### Distance to the site's neighbours and gap between filled and empty levels for a set of point defects in crystals that contain sulfur

Given below are distance to the site's neighbours and gap between filled and empty levels of 10 point defects in crystals that contain sulfur, as calculated with rVV10 using the unnamed code.

```
crystal     crystal structure                      defect  mean distance to neighbours (Å)  gap between filled and empty levels (eV)
Sb2S3                    Pnma  Se-doped, cell of 40 atoms                           2.7969                                     1.146
MoS2                 P6_3/mmc  Se-doped, cell of 24 atoms                           2.5610                                     0.808
SnS2                   P6_3mc  Hf-doped, cell of 24 atoms                           2.5977                                     0.393
GeSnS3                 P2_1/c  Br-doped, cell of 40 atoms                           2.7063                                     0.159
Bi2Te2S                  R-3m  Se-doped, cell of 35 atoms                           2.9146                                     0.152
WS2                  P6_3/mmc  Gd-doped, cell of 24 atoms                           2.6254                                     0.000
Zr2Sn2SeS7               P3m1                    14.3% Br                           2.8285                                     0.000
Ge8Se7S                    Pm  As-doped, cell of 32 atoms                           2.5982                                     0.000
Ga8Se5S3                 P3m1  Ge-doped, cell of 48 atoms                           2.5347                                     0.000
HfS2                CdI2 type                    12.5% Ge                           2.8303                                     0.000
```

Knowing the distance to the site's neighbours of a crystal here says little about its gap between filled and empty levels. The mean gap between filled and empty levels is 0.000 eV for the 3 crystals that contain selenium and 0.380 eV for all others.